# Calculated outward shift of the neighbours and maximum shift of a host atom for point defects in crystals that contain sulfur

Listed below are 14 point defects in crystals that contain sulfur together with their outward shift of the neighbours and maximum shift of a host atom. All values were obtained from PBE+D3(BJ) calculations performed in the unnamed plane-wave code.

```
crystal     crystal structure                                                                                 defect  mean outward shift of neighbours (Å)  max. shift of a host atom (Å)
Zr3Se4S2                P-3m1                                            Zr vacancy (next to 6 Se), cell of 35 atoms                                -0.103                           0.11
TiS2                CdI2 type                                                     S-on-Ti antisite, cell of 27 atoms                                -0.082                           0.09
ZrTiS4                  P-3m1                                                           Zr vacancy, cell of 23 atoms                                -0.041                           0.04
WMo3S8                   Pmm2                                             Mo vacancy (site 3 of 3), cell of 23 atoms                                -0.016                           0.03
WMoS4                   P-6m2  S vacancy (next to 3 Mo), +2.25% biaxial strain in the (0001) plane, cell of 23 atoms                                -0.016                           0.05
Mo4TeSe4S3                 Cm                                       Se-on-S antisite (site 3 of 3), cell of 24 atoms                                 0.020                           0.02
Al2SeS                  P-6m2                             S-on-Al antisite (next to 1 Al and 3 Se), cell of 72 atoms                                 0.041                           0.56
Pt3Se4S2                 P3m1                                              S vacancy (site 1 of 2), cell of 35 atoms                                 0.043                           0.18
PtSnS4                   P2/m                                                     S-on-Pt antisite, cell of 24 atoms                                 0.078                           0.25
WSeS                   P6_3mc                                                      S-on-W antisite, cell of 24 atoms                                 0.081                           0.14
NbMoS4                  P-6m2                   Mo vacancy, +3% biaxial strain in the (0001) plane, cell of 23 atoms                                 0.123                           0.66
ZrTiSe2S2                P3m1                                                           Zr vacancy, cell of 23 atoms                                 0.126                           1.02
TiPt3Se7S                  Pm                                      Ti-on-Se antisite (site 7 of 7), cell of 24 atoms                                 0.207                           0.74
Ta3NbSeS7                P3m1                                              S vacancy (site 7 of 7), cell of 35 atoms                                 0.213                           0.49
```

Crystals with a larger maximum shift of a host atom tend to have a larger outward shift of the neighbours as well, although the relation is not strict. The tendency does not hold for the Zr vacancy in Zr3Se4S2 and the Se-on-S antisite in Mo4TeSe4S3. Although the maximum shift of a host atom of the Zr vacancy in Zr3Se4S2 is larger (0.11 Å compared with 0.02 Å), its outward shift of the neighbours, -0.103 Å, is smaller than that of the Se-on-S antisite in Mo4TeSe4S3, 0.020 Å. Within the table, the outward shift of the neighbours is largest for the S vacancy in Ta3NbSeS7, at 0.213 Å, and smallest for the Zr vacancy in Zr3Se4S2, at -0.103 Å.